Below are 11 point defects in crystals that contain indium with their maximum shift of a host atom, defect formation energy and outward shift of the neighbours. All values are calculated, with PET-OMat-S in UPET.

```
crystal,crystal structure,defect,max. shift of a host atom (Å),defect formation energy (eV),mean outward shift of neighbours (Å)
AlGa2In2N5,R3m,"Al-on-In antisite (site 2 of 2), cell of 40 atoms",0.16,-2.6,-0.148
Al3InP4,P-43m,"In-on-P antisite, cell of 32 atoms",0.26,3.5,0.225
In3Te4,Fd-3m,"In vacancy (4-fold site), cell of 27 atoms",0.22,0.2,-0.056
AlGa2InSb4,Pmm2,"Al-on-Ga antisite (site 1 of 2), −2.25% biaxial strain in the (100) plane, cell of 32 atoms",0.01,0.0,0.004
GaInSb2,P-4m2,"Sb-on-In antisite, cell of 32 atoms",0.10,1.2,0.099
In3SbAs2,P3m1,"As-on-Sb antisite, cell of 24 atoms",0.15,-0.3,-0.123
Ga2InSb3,Imm2,"Ga-on-Sb antisite (next to 2 Ga and 2 In), cell of 30 atoms",0.26,0.9,-0.175
Al3InN4,Cm,"Al vacancy (site 2 of 3), cell of 31 atoms",0.38,8.4,0.286
ScInN2,R-3m,"In-on-Sc antisite, +1.6% biaxial strain in the (0001) plane, cell of 28 atoms",0.05,4.5,0.048
AlGaIn2O6,R3,"Ga-on-Al antisite, cell of 40 atoms",0.07,2.9,0.060
In3Sb2As,P3m1,"Sb-on-As antisite, cell of 24 atoms",0.16,0.2,0.124
```

As a rule, the outward shift of the neighbours and the defect formation energy rise together in this table, though not in every case. I note the Al-on-Ga antisite in AlGa2InSb4 and the Ga-on-Sb antisite in Ga2InSb3 as one departure from the rule. The outward shift of the neighbours of the Al-on-Ga antisite in AlGa2InSb4 (0.004 Å) is larger than that of the Ga-on-Sb antisite in Ga2InSb3 (-0.175 Å), and still its defect formation energy, 0.0 eV, is lower than 0.9 eV. For the neutral defects listed, the energies are relative to the pure elements, with which atoms are exchanged.